## Calculated formation energy, band gap and birefringence for crystals that contain magnesium

The following table gives the formation energy, band gap and birefringence for 8 crystals that contain magnesium. The values are results of PBEsol calculations run in the unnamed plane-wave code. Calculations of this kind do not show whether all of these crystals can be made. Some of them exist only on paper.

| crystal | structure | formation energy (eV/atom) | band gap (eV) | birefringence, extraordinary less ordinary index |
|---|---|---|---|---|
| SrMg2F6 | P-3m1 | -3.518 | 6.0 | 0.00 |
| MgBe7C4 | P-43m | -0.030 | 0.9 | 0.00 |
| Mg2AlAgTe4 | I-42m | -0.555 | 1.7 | -0.05 |
| MgSn2TeO6 | Fm-3m | -1.410 | 2.1 | 0.00 |
| CaLiMg3B3N6 | R-3m | -0.928 | 2.2 | 0.10 |
| MgCu2SiS4 | I-42m | -0.753 | 1.6 | 0.09 |
| Mg2SeS | I-42d | -1.314 | 2.8 | 0.00 |
| Mg2GaAuS4 | I-42m | -0.909 | 1.4 | -0.18 |

The highest formation energy in the table belongs to MgBe7C4 (-0.030 eV/atom), whereas the lowest formation energy is found for SrMg2F6 (-3.518 eV/atom). The formation energy and the band gap show a broad tendency to run in opposite directions. Crystals with a higher formation energy mostly have a smaller band gap. A counterexample is provided by Mg2AlAgTe4 and Mg2GaAuS4. The former has the higher formation energy, -0.555 eV/atom as opposed to -0.909 eV/atom, but the larger band gap, 1.7 eV as opposed to 1.4 eV.